The following table reports calculated mean nearest-neighbour distance, formation energy, shear modulus and Poisson's ratio for 10 crystals of space group P3 that contain nitrogen, obtained with MACE-MPA-0 in MACE.

| crystal | mean nearest-neighbour distance (Å) | formation energy (eV/atom) | shear modulus (GPa) | Poisson's ratio |
|---|---|---|---|---|
| Hf3W2MoN6 | 2.09 | -0.8596 | 42 | 0.421 |
| Hf3WMo2N6 | 2.08 | -0.8645 | 43 | 0.416 |
| ZrHf2W3N6 | 2.12 | -0.7929 | 51 | 0.402 |
| Zr2HfW3N6 | 2.12 | -0.7810 | 56 | 0.393 |
| Ta2WN3 | 2.05 | -0.7845 | 74 | 0.382 |
| Ta2MoN3 | 2.05 | -0.7933 | 69 | 0.373 |
| Ta2Nb3VN6 | 2.06 | -0.9308 | 82 | 0.357 |
| Ta2VN3 | 2.02 | -0.9668 | 94 | 0.350 |
| Ta4NbVN6 | 2.06 | -0.9693 | 81 | 0.349 |
| Sc2AlGa3PN5 | 2.01 | -0.9508 | 49 | 0.294 |

A higher Poisson's ratio is, for most of the crystals, accompanied by a larger mean nearest-neighbour distance. This trend is not without exceptions. Hf3WMo2N6 has a higher Poisson's ratio than Zr2HfW3N6 (0.416 against 0.393), yet its mean nearest-neighbour distance is smaller (2.08 Å against 2.12 Å).